Here are 11 point defects in crystals that contain gallium with their substitution energy, change in volume per atom and distance to the site's neighbours. These values come from PET-OMat-S calculations run in UPET 0.3.1.

\begin{tabular}{lrrrrr}
\hline
crystal & crystal structure & defect & substitution energy (eV) & change in volume (\%) & mean distance to neighbours (Å) \\
\hline
Ga4PN3 & P3m1 & Mg-doped, cell of 32 atoms & -0.98 & 0.646 & 2.068 \\
AlGaAg2O4 & P-3m1 & Zn-doped, cell of 32 atoms & 4.92 & 1.676 & 2.089 \\
Ga2CdO4 & spinel & Zn-doped, cell of 28 atoms & 2.46 & 0.875 & 2.137 \\
Sc3GaO6 & R-3 & Cd-doped, cell of 40 atoms & 7.28 & 2.711 & 2.284 \\
GaAlP2 & I-42d & Zn-doped, cell of 32 atoms & 1.09 & 0.034 & 2.375 \\
GaP & I-4m2 & Ge-doped, +2.4\% biaxial strain in the (001) plane, cell of 32 atoms & 1.35 & 0.590 & 2.428 \\
ZnGa2S4 & I-4 & Sb-doped, cell of 35 atoms & 2.76 & 3.046 & 2.676 \\
Ga2In2SbAs3 & R3m & Sn-doped, cell of 32 atoms & 0.46 & 0.517 & 2.680 \\
GaAs & zinc blende & Cl-doped, cell of 54 atoms & 0.24 & 1.244 & 2.775 \\
Al3Ga & C2/m & Zn-doped, cell of 36 atoms & 0.00 & -0.385 & 2.860 \\
YGa5Co & P4/mmm & Zr-doped, cell of 28 atoms & 0.13 & -1.692 & 2.943 \\
\hline
\end{tabular}

The substitution energy ranges from -0.98 eV for Mg-doped Ga4PN3 up to 7.28 eV for Cd-doped Sc3GaO6. There is a general tendency for the change in volume per atom to be larger when the substitution energy is higher, but it is a tendency, not a strict rule.

For Zn-doped GaAlP2 and Mg-doped Ga4PN3, the substitution energy is 1.09 eV and -0.98 eV, and the change in volume per atom is 0.034 % and 0.646 %. Here the crystal with the higher substitution energy has the smaller change in volume per atom, against the tendency. Another exception: Ge-doped GaP has a higher substitution energy than Cl-doped GaAs (1.35 eV against 0.24 eV), but its change in volume per atom is smaller, 0.590 % compared with 1.244 %. Splitting the table helps here: 3 crystals contain oxygen, with a mean substitution energy of 4.89 eV, while the others average 0.63 eV. These are neutral defects, with energies given for exchange of atoms with the pure elements.